Calculated band gaps of crystals of three elements

Scope: 12 crystals of three elements. Quantities: band gaps. Method: revPBE+D3(BJ), run in Quantum ESPRESSO 7.5. Structures: relaxed in advance with r2SCAN, not with the method used for these values. The column for mean atomic mass follows directly from each formula and involves no calculation of the crystal.

\begin{tabular}{lrrr}
\hline
crystal & structure & mean atomic mass (u) & band gap (eV) \\
\hline
Al3InSb4 & P-43m & 85.4 & 0.92 \\
NaSrHg2 & Heusler & 127.9 & 0.00 \\
Al2CuAg & P3m1 & 56.3 & 0.00 \\
Cd5Te4S & R3m & 110.5 & 0.40 \\
Cu2AgSn & Pm & 88.4 & 0.00 \\
Ga3InSb4 & P-43m & 101.4 & 0.00 \\
MgZnO2 & Pm & 30.4 & 1.92 \\
MgZnO2 & P-4m2 & 30.4 & 2.13 \\
CuAgSn2 & P3m1 & 102.2 & 0.00 \\
RbAgO & I4/mmm & 69.8 & 1.59 \\
MgGe2O5 & P-1 & 31.2 & 2.91 \\
MgZnO2 & Pmm2 & 30.4 & 1.71 \\
\hline
\end{tabular}

The 5 crystals that contain oxygen have a mean band gap of 2.05 eV. The others average 0.19 eV. The mean atomic mass and the band gap tend to move in opposite directions. Where the mean atomic mass is higher, the band gap is mostly smaller. The tendency does not hold for Cd5Te4S and Al2CuAg. Although Cd5Te4S has the higher mean atomic mass, 110.5 u against 56.3 u, its band gap of 0.40 eV is larger than the 0.00 eV of Al2CuAg.